# Calculated density and mean nearest-neighbour distance of crystals of space group R3m

Listed below are the density and mean nearest-neighbour distance of 13 crystals of space group R3m. The numbers come from calculations with PET-MAD-S 1.6+D3(BJ) as the method and UPET 0.3.1 as the code. Mean atomic masses were worked out from the formulas and do not depend on the method of calculation.

| crystal | density (g/cm³) | mean nearest-neighbour distance (Å) | mean atomic mass (u) |
|---|---|---|---|
| AlBN2 | 3.372 | 1.639 | 16.45 |
| AlGaSbP | 4.295 | 2.434 | 62.36 |
| ScInPN | 4.392 | 2.261 | 51.19 |
| Ga5As2P3 | 4.700 | 2.365 | 59.14 |
| YSc2Al2N5 | 4.758 | 2.172 | 30.28 |
| TaVWMoO11 | 5.237 | 1.771 | 45.84 |
| SnPbAsP | 5.460 | 2.586 | 107.95 |
| SnPbSbP | 5.503 | 2.642 | 119.66 |
| ZnCdSe2 | 5.522 | 2.491 | 83.93 |
| ZnPbSe2 | 6.205 | 2.576 | 107.63 |
| SnPbBiP | 6.297 | 2.668 | 141.47 |
| Bi4Te3S3 | 7.265 | 2.952 | 131.49 |
| Bi4TeSe5 | 7.586 | 2.932 | 135.84 |

The mean nearest-neighbour distance spans from 1.639 Å for AlBN2 to 2.952 Å for Bi4Te3S3. As a rule, where the mean atomic mass is higher, the mean nearest-neighbour distance is larger too. The tendency does not hold for SnPbBiP compared with Bi4Te3S3. With 141.47 u its mean atomic mass is higher than the 131.49 u of Bi4Te3S3, while its mean nearest-neighbour distance of 2.668 Å is smaller than 2.952 Å. Moving one element down its group gives the series SnPbAsP 2.586 Å, SnPbSbP 2.642 Å, SnPbBiP 2.668 Å, and the mean nearest-neighbour distance rises throughout.